## Table of mean nearest-neighbour distance, band gap and formation energy for crystals that contain phosphorus

Below are 10 crystals that contain phosphorus. For each one the mean nearest-neighbour distance, band gap and formation energy were calculated with LDA, using CP2K.

| crystal | structure | mean nearest-neighbour distance (Å) | band gap (eV) | formation energy (eV/atom) |
|---|---|---|---|---|
| AlPO4 | P6_422 | 1.556 | 5.51 | −2.84 |
| P3H5O10 | P-1 | 1.257 | 5.75 | −1.92 |
| Al6AsP2N3 | P3m1 | 2.027 | 0.00 | −0.82 |
| Mo3As2P | P-62c | 2.481 | 0.00 | −0.42 |
| B2PN | C2/m | 1.548 | 0.31 | −0.38 |
| Al2GaBP4 | Pmm2 | 2.226 | 0.67 | −0.37 |
| Ga6As4PN | Pm | 2.253 | 0.00 | −0.31 |
| In4SbAsP2 | Pm | 2.575 | 0.00 | −0.15 |
| Ga2In2Sb3P | P-42m | 2.560 | 0.00 | −0.12 |
| Ga3SbPN | P3m1 | 2.199 | 0.00 | −0.09 |

As a rule, the band gap is smaller in the crystals whose mean nearest-neighbour distance is larger. The rule is not strict. Compare Al2GaBP4 and Al6AsP2N3. The mean nearest-neighbour distance is larger for Al2GaBP4, 2.226 Å against 2.027 Å. Still, the band gap of Al2GaBP4 is larger, 0.67 eV against 0.00 eV. Of all the crystals, In4SbAsP2 has the largest mean nearest-neighbour distance. It is 2.575 Å. At the other end stands P3H5O10, with 1.257 Å.

These calculations do not show whether all of these crystals can be made. Some exist only on paper.